### Crystals that contain indium compared by bulk modulus, maximum zone-centre phonon frequency without LO shift and Young's modulus

The table lists the bulk modulus, maximum zone-centre phonon frequency without LO shift and Young's modulus of 11 crystals that contain indium. All values were calculated with MACE-MPA-0 in MACE.

```
crystal     structure  bulk modulus (GPa)  max. phonon at Γ, no LO shift (cm⁻¹)  Young's modulus (GPa)
Ga3In2As5        Imm2               55.87                                238.98                  65.89
In5Sb2As2P         Cm               47.39                                292.84                  50.39
Ga2In3P5         Imm2               72.93                                340.10                  88.27
LiIn4Cu          I422               41.94                                345.96                  29.22
Al3InAg2         Fmm2               65.75                                244.64                  36.71
GaIn3S6            R3               76.65                                316.60                  58.25
In3As2P          Imm2               58.96                                298.80                  62.66
YAlInN3          P2_1              125.75                                639.70                 134.06
Al5InAs3P3         Cm               83.93                                389.74                  93.85
Ga3InSb2P2         Pm               53.53                                312.04                  65.19
Li4GaIn2Sb       R-3m               29.89                                306.21                  31.79
```

Sorting by bulk modulus roughly sorts by Young's modulus in the same direction. The match is not exact. Al3InAg2 has a higher bulk modulus than Ga3InSb2P2, at 65.75 GPa against 53.53 GPa. Yet its Young's modulus is lower, at 36.71 GPa against 65.19 GPa. GaIn3S6 and Ga3In2As5 form a further exception. GaIn3S6 has the higher bulk modulus, 76.65 GPa against 55.87 GPa, yet its Young's modulus is lower, 58.25 GPa against 65.89 GPa.